Crystals that contain gallium and their transverse speed of sound, formation energy, elastic constant C11 and elastic constant C33

The table below lists transverse speed of sound, formation energy, elastic constant C11 and elastic constant C33 for 8 crystals that contain gallium, all calculated with PET-OMAD-S in UPET 0.3.1.

<table>
<tr><th>crystal</th><th>structure</th><th>transverse speed of sound (km/s)</th><th>formation energy (eV/atom)</th><th>C11 (GPa)</th><th>C33 (GPa)</th></tr>
<tr><td>Sc2GaN3</td><td>I4/mmm</td><td>5.325</td><td>-1.4085</td><td>409</td><td>360.26</td></tr>
<tr><td>Sc4GaN5</td><td>R-3m</td><td>4.943</td><td>-1.7056</td><td>391</td><td>401.26</td></tr>
<tr><td>Ga3InP4</td><td>P-4m2</td><td>2.969</td><td>-0.3373</td><td>133</td><td>109.53</td></tr>
<tr><td>GaAs</td><td>wurtzite</td><td>2.636</td><td>-0.3075</td><td>118</td><td>142.70</td></tr>
<tr><td>Ga2InAs3</td><td>I-4m2</td><td>2.368</td><td>-0.2580</td><td>107</td><td>87.40</td></tr>
<tr><td>TiGa2Ag</td><td>P4/mmm</td><td>2.317</td><td>-0.3262</td><td>145</td><td>141.04</td></tr>
<tr><td>GaInSb2</td><td>P-4m2</td><td>2.007</td><td>-0.0866</td><td>78</td><td>64.51</td></tr>
<tr><td>Ga2CdSe4</td><td>I-4</td><td>1.933</td><td>-0.5876</td><td>52</td><td>53.02</td></tr>
</table>

The elastic constant C33 and the elastic constant C11 mostly rise together in this table. Sc4GaN5 runs against this tendency: its elastic constant C33 of 401.26 GPa is higher than that of Sc2GaN3 (360.26 GPa), yet its elastic constant C11, 391 GPa, is lower than the 409 GPa of Sc2GaN3. The 3 crystals that contain indium have a mean elastic constant C33 of 87.15 GPa. The others average 219.66 GPa. In this set the elastic constant C33 is highest for Sc4GaN5 (401.26 GPa) and lowest for Ga2CdSe4 (53.02 GPa).